This file covers 7 crystals that contain scandium. Their band gaps are results of calculations with LDA+SOC in GPAW 26.7.0, not measured values. Structural relaxation was carried out separately, with PBEsol, before the properties were computed. The mean atomic mass is determined by the formula and is therefore independent of the method used.

```
crystal       structure  band gap (eV)  mean atomic mass (u)
ScAuSn     half-Heusler          0.000                 120.2
ScAuSi     half-Heusler          0.196                  90.0
ScNiSb     half-Heusler          0.247                  75.1
ScInN2           P4/mmm          0.539                  46.9
Sc2AlInN4        P4/mmm          0.744                  36.0
Sc2AlGaN4        P4/mmm          0.204                  30.3
ScF3          ReO3 type          6.125                  25.5
```

A higher mean atomic mass goes, for most of the crystals, with a smaller band gap. The tendency does not hold for ScInN2 and Sc2AlGaN4. Although the mean atomic mass of ScInN2 is higher (46.9 u compared with 30.3 u), its band gap, 0.539 eV, is larger than that of Sc2AlGaN4, 0.204 eV.